**The formation energy, elastic constant C11, maximum zone-centre phonon frequency without LO shift and density of crystals that contain yttrium**

For 13 crystals that contain yttrium I calculated the formation energy, elastic constant C11, maximum zone-centre phonon frequency without LO shift and density with PET-OMat-S, running the calculations in UPET 0.3.1. The results are in the table that follows.

```
crystal      structure  formation energy (eV/atom)  C11 (GPa)  max. phonon at Γ, no LO shift (cm⁻¹)  density (g/cm³)
LiYTa         P6_3/mmc                       0.453         80                                 395.0             7.33
Y2AlAg5           R-3m                      -0.282         93                                 175.8             7.57
YInAg             I4mm                      -0.308         73                                 135.7             7.27
LiY3Mg2Pd2        R-3m                      -0.310         62                                 368.1             4.64
Y2Sc6CN          Fm-3m                      -0.329         97                                 290.7             3.82
YAl2Ga4SbN8      I-4m2                      -0.538         13                                 664.8             5.20
YFeNiSi2         I-4m2                      -0.767        241                                 407.2             5.83
YGaN2            P-6m2                      -0.770        171                                 599.2             5.24
YGaN2             R-3m                      -0.819        286                                 557.8             6.34
YAlN2           P4/mmm                      -1.078        367                                 609.0             4.89
Y2GaN3          I4/mmm                      -1.078        275                                 694.1             5.92
Y3Al2InN6         P31m                      -1.134        183                                 667.2             4.72
Y3Sc3AlN7          R3m                      -1.688        327                                 615.1             5.02
```

Of all the crystals here, YAlN2 has the highest elastic constant C11 (367 GPa), while YAl2Ga4SbN8 has the lowest (13 GPa). A higher formation energy usually goes with a lower elastic constant C11 here.

The tendency does not hold for Y2AlAg5 and YAl2Ga4SbN8. The formation energy of Y2AlAg5 is -0.282 eV/atom and that of YAl2Ga4SbN8 is -0.538 eV/atom, but the elastic constant C11 of Y2AlAg5, 93 GPa, is higher than the 13 GPa of YAl2Ga4SbN8. Of the crystals in the table, 8 contain nitrogen. Their mean elastic constant C11 is 215 GPa, while the others average 110 GPa.

I should add that such calculations leave open whether each of these crystals can be made. Some of them exist only on paper.